Crystals of space group P-3m1: band gap, volume per atom and formation energy

The table lists the band gap, volume per atom and formation energy of 8 crystals of space group P-3m1. All values were calculated with r2SCAN+D3(BJ) in VASP.

| crystal | band gap (eV) | volume per atom (Å³) | formation energy (eV/atom) |
|---|---|---|---|
| Pt2SnSe6 | 0.00 | 22.759 | −0.438 |
| VSn3Se8 | 0.00 | 24.569 | −0.481 |
| Ga2TeSe | 0.94 | 27.446 | −0.517 |
| In2TeSe | 0.63 | 32.756 | −0.538 |
| Al2TeSe | 1.26 | 27.962 | −0.586 |
| TiSn3Se4S4 | 0.50 | 23.687 | −0.711 |
| TaSnS4 | 0.00 | 21.002 | −0.721 |
| HfNbS4 | 0.00 | 20.720 | −1.537 |

Consider Al2TeSe 1.26 eV, Ga2TeSe 0.94 eV, In2TeSe 0.63 eV. Each step down the group brings a fall in the band gap. As a rule here, the band gap is larger in crystals whose volume per atom is larger.

VSn3Se8 and TiSn3Se4S4 go against this. Although VSn3Se8 has the larger volume per atom of the two (24.569 Å³ and 23.687 Å³), its band gap of 0.00 eV is smaller than the 0.50 eV of TiSn3Se4S4. Splitting the table helps here. The 3 crystals that contain tellurium have a mean band gap of 0.94 eV, the others one of 0.10 eV.